### Results for films with (11-20) faces that contain carbon: mean nearest-neighbour distance and surface energy

I computed the mean nearest-neighbour distance and surface energy for 7 films with (11-20) faces that contain carbon with LDA, using the unnamed plane-wave code, and collect the results in the following table.

```
crystal           crystal structure   film  mean nearest-neighbour distance (Å)  surface energy (J/m²)
Si3GeSnC3(11-20)               P3m1  8.3 Å                                1.934                    1.1
MoSiC2(11-20)                P6_3mc  7.7 Å                                1.873                    2.3
YTaC2(11-20)                   R-3m  6.5 Å                                2.127                    2.7
TiMo3C2N2(11-20)              P-3m1  5.7 Å                                2.016                    3.4
Al4C3(11-20)                   R-3m  8.3 Å                                1.943                    2.1
TiTa3C3(11-20)                  R3m  6.1 Å                                2.036                    3.9
WMo2C3(11-20)                 P-6m2  7.2 Å                                2.093                    4.1
```

- In most cases, the crystal with the larger mean nearest-neighbour distance also has the higher surface energy.
- The tendency does not hold for YTaC2(11-20) and TiTa3C3(11-20): although the mean nearest-neighbour distance of YTaC2(11-20) (2.127 Å) is larger than that of TiTa3C3(11-20) (2.036 Å), the surface energy of YTaC2(11-20) (2.7 J/m²) is lower than that of TiTa3C3(11-20) (3.9 J/m²).
- The mean nearest-neighbour distance ranges from 1.873 Å for MoSiC2(11-20) up to 2.127 Å for YTaC2(11-20).